# Computed density of states near the Fermi level and mean nearest-neighbour distance for a set of crystals that contain lanthanum

The table below lists the density of states near the Fermi level and mean nearest-neighbour distance of 16 crystals that contain lanthanum. All values were calculated with PBE using SIESTA 5.4.2.

```
crystal    structure  DOS within 0.2 eV of the Fermi level (states/eV per atom)  mean nearest-neighbour distance (Å)
La6ZnInC2     P4/mmm                                                      1.029                                 2.83
Ba3LaPb2        Immm                                                      0.990                                 3.57
LaCdCuAu       F-43m                                                      0.910                                 3.06
LaPd            Cmcm                                                      0.786                                 3.07
LaFe2P2       I4/mmm                                                      0.733                                 2.40
LaCuAg         P-6m2                                                      0.686                                 2.84
La2Pd2Pb      P4/mbm                                                      0.650                                 2.98
LaCu5         P6/mmm                                                      0.649                                 2.62
LaRh2Si2      I4/mmm                                                      0.562                                 2.60
LaPd2Si2      I4/mmm                                                      0.504                                 2.63
LaAl3Pd2      P6/mmm                                                      0.463                                 2.76
LaAl2Ge2       P-3m1                                                      0.370                                 2.70
LiLaSi3         I4mm                                                      0.362                                 2.64
La2AlBiO6     P4/mmm                                                      0.305                                 2.15
SrLaSn2O6        R32                                                      0.115                                 2.23
LaTaCd2N4      I-4m2                                                      0.060                                 2.23
```

Among the crystals in the table, La6ZnInC2 has the highest density of states near the Fermi level (1.029 states/eV per atom), and LaTaCd2N4 has the lowest density of states near the Fermi level (0.060 states/eV per atom). There is a tendency in the table for the mean nearest-neighbour distance to be larger where the density of states near the Fermi level is higher. We should not read too much into this tendency. For LaFe2P2 the density of states near the Fermi level is 0.733 states/eV per atom and for LaAl3Pd2 it is 0.463 states/eV per atom, so LaFe2P2 has the higher density of states near the Fermi level. Its mean nearest-neighbour distance, however, is smaller, at 2.40 Å against 2.76 Å.